This table holds calculated values, not measured ones: the density and Young's modulus of 8 crystals of space group Pm, obtained with PET-MAD-S 1.6 in UPET.

```
crystal      density (g/cm³)  Young's modulus (GPa)
YAlGa2N4               5.106                    181
AlIn2As2P              4.727                     80
Al2In2SbAs3            4.847                     75
Zr3NbSi2Ge2            6.715                    203
Al5InSb5As             4.413                     67
La4HN3F2               6.093                     72
NaLaZnCd3P4            5.118                     78
Si11Sn5                3.854                     96
```

The highest Young's modulus in the table belongs to Zr3NbSi2Ge2, at 203 GPa, and the lowest to Al5InSb5As, at 67 GPa. The Young's modulus and the density do not appear to be related in any clear way here.